Calculated Debye temperature and estimated Vickers hardness of crystals that contain arsenic

The table below gives Debye temperature and estimated Vickers hardness for 9 crystals that contain arsenic, calculated with PET-OMat-S using UPET.

| crystal | structure | elastic Debye temperature (K) | estimated Vickers hardness (GPa) |
|---|---|---|---|
| AlGa2In2As5 | I-4m2 | 281 | 4.72 |
| Ga3SbAs2 | P3m1 | 282 | 4.97 |
| AlGaInAs3 | Pm | 296 | 4.96 |
| Ga2InAs2P | Imm2 | 301 | 5.18 |
| Al3Ga2InAs5P | Cm | 339 | 5.65 |
| Al8SbAs7 | Pmm2 | 366 | 5.71 |
| Ga3AsP2 | Imm2 | 379 | 6.85 |
| Al7As3P4 | R3m | 456 | 6.53 |
| Al5GaAsPN4 | P3 | 614 | 10.93 |

Of the crystals listed, Al5GaAsPN4 has the highest estimated Vickers hardness (10.93 GPa) and AlGa2In2As5 the lowest (4.72 GPa). As a rule, the Debye temperature is higher where the estimated Vickers hardness is higher. This is a tendency, not a strict law. Compare Ga3SbAs2 with AlGaInAs3. Although Ga3SbAs2 has the higher estimated Vickers hardness (4.97 GPa, against 4.96 GPa), its Debye temperature of 282 K is lower than the 296 K of AlGaInAs3. The 5 crystals that contain phosphorus have a mean estimated Vickers hardness of 7.03 GPa. The others have a mean of 5.09 GPa.